For 6 crystals of two elements I ran HSEsol calculations in VASP 6.6.1. The table gives the resulting maximum atomic spin moments. I relaxed all crystal structures with PBEsol before these calculations. The mean atomic mass is not a calculated result. It follows from the formula.

| crystal | mean atomic mass (u) | max. spin moment of an atom (μB) |
|---|---|---|
| CrO2 (P4_2/mnm) | 28.00 | 2.310 |
| CoF2 (rutile) | 32.31 | 2.765 |
| MnAs (Pnma) | 64.93 | 3.271 |
| Cr2Te3 (P-31c) | 97.36 | 3.399 |
| MnSb (NiAs type) | 88.35 | 3.825 |
| CrTe (NiAs type) | 89.80 | 3.936 |

The maximum atomic spin moment is largest for CrTe, with 3.936 μB, and smallest for CrO2, with 2.310 μB. A higher mean atomic mass tends to go with a larger maximum atomic spin moment, though not in every case. Compare Cr2Te3 and MnSb. The mean atomic mass of Cr2Te3 is higher (97.36 u against 88.35 u), but its maximum atomic spin moment, 3.399 μB, is smaller than that of MnSb, 3.825 μB.